Band gaps of crystals of space group P-4m2

For 10 crystals of space group P-4m2, the following table gives the band gaps as calculated with HSE06 in PySCF 2.15.1. The atomic positions and cell shapes were relaxed in advance, using PBE. Keep in mind that the mean atomic mass column is taken from the formula, not from the calculations.

| crystal | band gap (eV) | mean atomic mass (u) |
|---|---|---|
| Si7Sn | 0.91 | 39.41 |
| Si7C | 0.44 | 26.08 |
| Si3Ge | 0.96 | 39.22 |
| In2PN | 0.00 | 68.66 |
| Al2SbP | 1.23 | 51.67 |
| GaIn3As2P2 | 0.58 | 78.25 |
| CdZnS2 | 2.14 | 60.48 |
| Hg2SeS | 0.00 | 128.05 |
| Ga2AsP | 1.50 | 61.34 |
| GaAlAs2 | 1.52 | 61.64 |

For these crystals, the mean atomic mass and the band gap appear to vary independently of each other.